## Crystals of three elements: density and mean nearest-neighbour distance

For 8 crystals of three elements, we collect here the density and mean nearest-neighbour distance as obtained from PET-MAD-S 1.6 calculations carried out in UPET. The mean atomic mass listed in the table follows from the formula alone and was not computed.

```
crystal  structure  density (g/cm³)  mean atomic mass (u)  mean nearest-neighbour distance (Å)
Al3Sb2P      I-4m2            3.747                 59.24                                2.547
AlBSb2         R3m            4.947                 70.33                                2.392
Zr2VN3       P-6m2            6.863                 45.90                                2.222
InOF          R-3m            7.005                 49.94                                2.210
Si4GeC5       P3m1            3.815                 24.50                                1.895
Ge2N2O        Imm2            4.559                 37.85                                1.785
HfSiO4          P2            4.551                 45.10                                1.704
AlHO2         Pa-3            3.703                 15.00                                1.374
```

Among these crystals, Al3Sb2P has the largest mean nearest-neighbour distance, at 2.547 Å, while AlHO2 has the smallest, at 1.374 Å. A higher mean atomic mass generally goes along with a larger mean nearest-neighbour distance in this set.

An example of an exception is provided by HfSiO4 and Si4GeC5. The mean atomic mass is higher for HfSiO4 (45.10 u) than for Si4GeC5 (24.50 u), but the mean nearest-neighbour distance is smaller for HfSiO4, at 1.704 Å against 1.895 Å. The crystals Zr2VN3 and HfSiO4 have nearly the same mean atomic mass, 45.90 u and 45.10 u, yet their mean nearest-neighbour distances differ clearly, at 2.222 Å and 1.704 Å.